# Longitudinal speed of sound, elastic constant C12, transverse speed of sound and Young's modulus for a set of crystals of space group P4/mmm that contain molybdenum

For 9 crystals of space group P4/mmm that contain molybdenum, the table gives longitudinal speed of sound, elastic constant C12, transverse speed of sound and Young's modulus. The values come from EAM calculations run in LAMMPS.

| crystal | longitudinal speed of sound (km/s) | C12 (GPa) | transverse speed of sound (km/s) | Young's modulus (GPa) |
|---|---|---|---|---|
| TaCo6Mo | 4.94 | 170.61 | 2.27 | 150 |
| Ta5W4Mo | 4.64 | 183.70 | 2.41 | 262 |
| TaW2Mo | 5.11 | 177.69 | 2.73 | 319 |
| TaMo2 | 5.39 | 171.88 | 2.81 | 262 |
| W3Mo | 5.39 | 199.49 | 2.96 | 382 |
| TiTaMo6 | 5.99 | 160.67 | 3.19 | 275 |
| CoMo3 | 5.86 | 120.86 | 3.19 | 254 |
| WMo3 | 6.16 | 220.54 | 3.26 | 344 |
| TiMo3 | 6.39 | 153.56 | 3.45 | 269 |

Crystals with a higher transverse speed of sound mostly have a higher longitudinal speed of sound as well. Compare Ta5W4Mo with TaCo6Mo. Ta5W4Mo has the higher transverse speed of sound, 2.41 km/s against 2.27 km/s, and still its longitudinal speed of sound of 4.64 km/s is lower than the 4.94 km/s of TaCo6Mo. A mean transverse speed of sound of 2.68 km/s holds for the 5 crystals that contain tantalum, against 3.21 km/s for the rest. The highest transverse speed of sound in the table belongs to TiMo3, at 3.45 km/s, and the lowest to TaCo6Mo, at 2.27 km/s.